# Calculated electron affinity, minimum direct gap and ionisation energy of films with (101) faces

The table lists the calculated electron affinity, minimum direct gap and ionisation energy of 6 films with (101) faces, obtained with PBE0@PBE in GPAW 26.7.0. Prior to these calculations, the structures were relaxed with PBE.

| crystal | crystal structure | film | electron affinity (eV) | minimum direct gap (eV) | ionisation energy (eV) |
|---|---|---|---|---|---|
| Bi2SeO2(101) | I4/mmm | 11.2 Å | 2.78 | 2.925 | 5.53 |
| NaGaSe2(101) | I4/mcm | 7.4 Å | 2.91 | 3.527 | 6.44 |
| CaCdF4(101) | P4/mmm | 6.4 Å | 3.01 | 7.128 | 10.14 |
| MgZnO2(101) | I4_1/amd | 7.7 Å | 3.43 | 4.288 | 7.24 |
| HfSnO4(101) | I4_1/amd | 9.7 Å | 3.71 | 4.370 | 8.08 |
| PtS(101) | P4_2/mmc | 9.2 Å | 4.74 | 2.079 | 6.76 |

Crystals with a larger minimum direct gap tend to have a higher ionisation energy. One exception is Bi2SeO2(101), whose minimum direct gap (2.925 eV) is larger than that of PtS(101) (2.079 eV) while its ionisation energy (5.53 eV) is lower than that of PtS(101) (6.76 eV). Of all entries, CaCdF4(101) has the largest minimum direct gap and PtS(101) the smallest minimum direct gap, with 7.128 eV and 2.079 eV.